Density, maximum zone-centre phonon frequency without LO shift, Young's modulus and longitudinal speed of sound across crystals that contain tungsten, as calculated

The table below lists the density, maximum zone-centre phonon frequency without LO shift, Young's modulus and longitudinal speed of sound of 19 crystals that contain tungsten, all calculated with PET-OMat-S in UPET.

```
crystal      structure  density (g/cm³)  max. phonon at Γ, no LO shift (cm⁻¹)  Young's modulus (GPa)  longitudinal speed of sound (km/s)
WMoO6           P6/mmm             5.06                                 978.2                    261                                 7.7
TiWO5           Pmn2_1             5.45                                 942.2                    161                                 6.6
PdW2B2            Immm            14.31                                 797.1                    316                                 5.6
RuWO5             Pmma             7.32                                 790.4                    283                                 7.2
MnWB2             Amm2            11.35                                 732.5                    409                                 6.6
TiWC            Pna2_1            10.67                                 715.5                    270                                 6.0
WMoB              P3m1            12.38                                 679.6                    321                                 5.9
Cr5W2N7          P-6m2             9.71                                 614.5                    402                                 7.1
ZrHf2WN4          P2/m            12.54                                 555.8                    297                                 5.8
HfNb2WN4          P2/m            11.38                                 539.5                    226                                 5.9
TiWSi4            F222             6.87                                 444.5                    305                                 7.1
WSnS4            P-4m2             5.59                                 410.8                     76                                 4.1
VW2Si5Ge          I4mm             8.50                                 404.6                    344                                 6.7
RuWSi     half-Heusler            10.51                                 301.4                    194                                 5.6
Co3Ni3W2          Amm2            12.79                                 279.0                    300                                 5.7
NbReW2            P4mm            16.40                                 243.6                    334                                 5.2
TaW5              Cmmm            18.50                                 209.3                    313                                 4.8
TaW6               R-3            18.56                                 195.3                    317                                 4.9
Au4W              I4/m            18.49                                 139.2                     51                                 3.2
```

In most rows, longitudinal speed of sound and density pull in opposite directions: a higher longitudinal speed of sound usually comes with a lower density. The rule does not hold for every pair. WMoB has a higher longitudinal speed of sound than WSnS4 (5.9 km/s against 4.1 km/s), yet a higher density (12.38 g/cm³ against 5.59 g/cm³).